**Calculated band gap and ionisation energy of films with (001) faces**

This table lists the band gap and ionisation energy of 12 films with (001) faces, calculated with SCAN in VASP. For the structures, we relied on a prior relaxation with PBEsol.

```
crystal        crystal structure    film  band gap (eV)  ionisation energy (eV)
SnTe(001)              rock salt   6.3 Å           0.43                   3.798
PtP2(001)                   Pa-3   5.7 Å           0.63                   5.615
Sc3Al2N5(001)               Immm  15.2 Å           0.95                   3.174
SnO2(001)                 rutile   9.6 Å           1.07                   6.950
PbSe(001)              rock salt  12.2 Å           1.12                   4.548
PbTe(001)              rock salt  12.9 Å           1.15                   4.645
MnWO4(001)                  P2/c  10.0 Å           1.46                   5.749
ZrO2(001)               I4_1/amd   5.3 Å           4.11                   6.159
LiBr(001)              rock salt  16.2 Å           5.83                   6.907
NaCl(001)              rock salt   5.6 Å           5.93                   7.182
KF(001)                rock salt   5.3 Å           5.93                   6.337
NaF(001)               rock salt   6.9 Å           6.50                   7.211
```

In most cases, the crystals with a larger band gap also show a higher ionisation energy. MnWO4(001) doesn't follow this tendency: its band gap is larger than that of SnO2(001) (1.46 eV against 1.07 eV), yet its ionisation energy is lower (5.749 eV against 6.950 eV). At 7.211 eV, the ionisation energy of NaF(001) is the highest ionisation energy here. The lowest ionisation energy is that of Sc3Al2N5(001), at 3.174 eV.